# Calculated longitudinal speed of sound, mean nearest-neighbour distance and Debye temperature for crystals of space group P6_3/mmc

Below are longitudinal speed of sound, mean nearest-neighbour distance and Debye temperature for 6 crystals of space group P6_3/mmc. Every value is a calculated result. The calculations used MACE-MPA-0 and were run in MACE.

| crystal | longitudinal speed of sound (km/s) | mean nearest-neighbour distance (Å) | elastic Debye temperature (K) |
|---|---|---|---|
| Cu3Ir | 4.3 | 2.60 | 286.29 |
| SrO | 5.1 | 2.50 | 320.99 |
| ScN | 8.6 | 2.15 | 646.61 |
| Cr2AlB | 8.1 | 2.17 | 685.05 |
| AlN | 10.6 | 1.90 | 927.80 |
| C | 16.9 | 1.55 | 2021.24 |

The longitudinal speed of sound ranges from 4.3 km/s for Cu3Ir to 16.9 km/s for C. The order by mean nearest-neighbour distance is the exact reverse of the order by longitudinal speed of sound.